## Table of ionisation energy, surface energy relative to the bulk and H2, electron affinity and minimum direct gap for films with (110) faces

Below are the ionisation energy, surface energy relative to the bulk and H2, electron affinity and minimum direct gap for 12 films with (110) faces. All values were calculated with PBEsol using Quantum ESPRESSO 7.5.

| crystal | crystal structure | film | ionisation energy (eV) | surface energy against bulk and H2 (J/m²) | electron affinity (eV) | minimum direct gap (eV) |
|---|---|---|---|---|---|---|
| SiGe7(110) | C2/m | 13.0 Å, H-capped | 4.4 | 0.26 | 3.92 | 0.489 |
| Sn(110) | diamond | 6.9 Å, H-capped | 4.6 | 0.46 | 3.85 | 0.906 |
| GeSn(110) | zinc blende | 8.6 Å, H-capped | 4.5 | 0.40 | 3.79 | 0.771 |
| Si3Sn(110) | C2/m | 11.6 Å, H-capped | 4.8 | 0.25 | 3.71 | 1.754 |
| Si3Ge(110) | Pmn2_1 | 10.4 Å, H-capped | 4.9 | 0.25 | 3.65 | 1.507 |
| Si(110) | diamond | 7.7 Å, H-capped | 4.7 | 0.16 | 3.63 | 1.107 |
| Ge(110) | diamond | 8.0 Å, H-capped | 4.4 | 0.32 | 3.54 | 1.170 |
| SiGe(110) | zinc blende | 7.9 Å, H-capped | 4.5 | 0.22 | 3.40 | 1.144 |
| SiSn(110) | zinc blende | 6.4 Å, H-capped | 4.7 | 0.29 | 3.27 | 1.406 |
| SiC(110) | zinc blende | 4.6 Å, H-capped | 5.2 | -0.06 | 2.68 | 2.758 |
| SnC(110) | zinc blende | 5.3 Å, H-capped | 4.7 | -0.25 | 2.45 | 2.493 |
| C(110) | diamond | 7.5 Å, H-capped | 3.2 | -0.82 | 1.03 | 2.177 |

A larger electron affinity mostly goes with a higher surface energy relative to the bulk and H2 in this table. Compare Si3Sn(110) with Ge(110). The electron affinity of Si3Sn(110) is larger (3.71 eV against 3.54 eV), while its surface energy relative to the bulk and H2 is lower (0.25 J/m² against 0.32 J/m²). The surface energy relative to the bulk and H2 ranges from -0.82 J/m² for C(110) to 0.46 J/m² for Sn(110).